### Comparing density and volume per atom across crystals of space group P31m

Below are 13 crystals of space group P31m. Their density and volume per atom come from calculations with SevenNet-l3i5, run in SevenNet 0.13.0. Keep in mind that the mean atomic mass is fixed by the formula. It is not an outcome of the calculations.

```
crystal        density (g/cm³)  volume per atom (Å³)  mean atomic mass (u)
AlB5N6                    3.43                  6.66                  13.8
Al5GaN6                   3.70                 10.80                  24.1
K6SO5                     2.31                 20.73                  28.9
Si6SnC5                   3.71                 12.95                  28.9
K3Nb3B2O12                3.64                 13.91                  30.5
Ta2NbSi9C12               5.19                 11.35                  35.5
MgZn5O6                   5.00                 12.39                  37.3
Si6Ge5Sn                  3.94                 22.84                  54.2
MgCd5O6                   5.82                 16.21                  56.9
AlGa2Ag3S6                4.88                 19.35                  56.9
Al6Sb3As2P                3.72                 26.31                  59.0
Mg3Cd3Te2SeS3             4.05                 28.73                  70.0
MgZn2Cd3Te6               5.14                 33.86                 104.8
```

MgCd5O6 has the highest density in the table, 5.82 g/cm³. At the other end, K6SO5 has the lowest density, 2.31 g/cm³. For most crystals here, the density and the mean atomic mass change in the same direction. A higher density usually comes with a higher mean atomic mass. Not every pair fits. Compare Ta2NbSi9C12 (density 5.19 g/cm³, mean atomic mass 35.5 u) with Al6Sb3As2P (density 3.72 g/cm³, mean atomic mass 59.0 u). The density is higher for Ta2NbSi9C12, and yet the mean atomic mass is lower. The heavier atoms of Al6Sb3As2P would, on their own, raise its density. Its volume per atom, however, is 26.31 Å³, while that of Ta2NbSi9C12 is 11.35 Å³. Density is mass divided by volume, so the larger volume makes Al6Sb3As2P the less dense of the two. Although Ta2NbSi9C12 and MgZn2Cd3Te6 agree closely in density (5.19 g/cm³ against 5.14 g/cm³), they differ clearly in mean atomic mass. The values are 35.5 u and 104.8 u.